### Computed values of distance to the site's neighbours and change in volume per atom in point defects in crystals that contain germanium

The workflow computed distance to the site's neighbours and change in volume per atom for 10 point defects in crystals that contain germanium. It used HSE06 as the method and the unnamed code as the program. The results are collected in the following table.

| crystal | crystal structure | defect | mean distance to neighbours (Å) | change in volume (%) |
|---|---|---|---|---|
| BaGeB2O6 | R-3 | 25% Al | 1.7636 | 4.2 |
| GeTe | R3m | Cd-doped, cell of 32 atoms | 3.0793 | 0.5 |
| Hf4Co7Ge6 | Im-3m | 14.3% Ni | 2.5138 | 1.0 |
| MgGeO3 | R-3 | S-doped, cell of 40 atoms | 2.2528 | 3.9 |
| Hf5Ge3 | P6_3/mcm | Al-doped, cell of 32 atoms | 2.9234 | 0.4 |
| Zr3Ti3SiGe2 | P-62m | Bi-doped, cell of 54 atoms | 2.9015 | 1.2 |
| BeCu2GeSe4 | I-42m | As-doped, cell of 32 atoms | 2.3437 | -0.2 |
| CaAu2Ge2 | I4/mmm | Sb-doped, cell of 25 atoms | 2.8055 | 2.3 |
| CaGe2O5 | Pbam | Ga-doped, cell of 32 atoms | 1.9135 | 1.3 |
| Mg2GeO4 | spinel | Se-doped, cell of 56 atoms | 2.1815 | 3.6 |

For Cd-doped GeTe, the distance to the site's neighbours is 3.0793 Å. No other crystal in the table reaches this value. At the other end, BaGeB2O6 with 25% Al has the smallest distance to the site's neighbours, 1.7636 Å. In this table, a larger distance to the site's neighbours tends to go with a smaller change in volume per atom. The tendency has exceptions. The tendency does not hold for every pair. For Bi-doped Zr3Ti3SiGe2, the distance to the site's neighbours is larger than for As-doped BeCu2GeSe4 (2.9015 Å and 2.3437 Å), but the change in volume per atom is larger (1.2 % and -0.2 %). A further exception concerns S-doped MgGeO3 and Ga-doped CaGe2O5. Of the two, S-doped MgGeO3 has the larger distance to the site's neighbours: 2.2528 Å compared with 1.9135 Å. Yet the change in volume per atom of S-doped MgGeO3 is larger than that of Ga-doped CaGe2O5: 3.9 % compared with 1.3 %.